Calculations with r2SCAN in GPAW gave the Fermi velocity, density and formation energy of 17 crystals of space group Cmmm, which the table reports.

| crystal | mean Fermi velocity (×10⁵ m/s) | density (g/cm³) | formation energy (eV/atom) |
|---|---|---|---|
| NbAl | 6.008 | 5.960 | -0.36 |
| NbSi | 7.899 | 6.391 | -0.34 |
| V3Ga | 3.170 | 6.713 | -0.13 |
| AlMo | 6.415 | 6.731 | -0.17 |
| TiNbGe2 | 4.384 | 7.251 | -0.37 |
| TiTaSi2 | 4.752 | 7.801 | -0.37 |
| InCu2Sn | 11.072 | 8.484 | 0.21 |
| GaMo3 | 5.586 | 9.577 | -0.01 |
| W2SiGe | 6.883 | 13.001 | 0.40 |
| NbW | 7.100 | 13.688 | -0.05 |
| NbRe | 7.374 | 14.373 | -0.20 |
| Ta3V | 3.957 | 14.431 | 0.04 |
| Ta3Nb | 4.652 | 14.547 | 0.00 |
| Ta3Ga | 4.444 | 14.611 | -0.11 |
| NbW3 | 7.568 | 16.330 | -0.05 |
| Ta3W | 5.074 | 17.223 | -0.02 |
| NbRe3 | 5.502 | 17.520 | 0.06 |

The Fermi velocity is highest for InCu2Sn, at 11.072 ×10⁵ m/s, and lowest for V3Ga, at 3.170 ×10⁵ m/s. The Fermi velocity and the formation energy appear unrelated in these data. Averaged over the 5 crystals that contain tantalum, the Fermi velocity is 4.576 ×10⁵ m/s. For the remaining crystals it is 6.580 ×10⁵ m/s.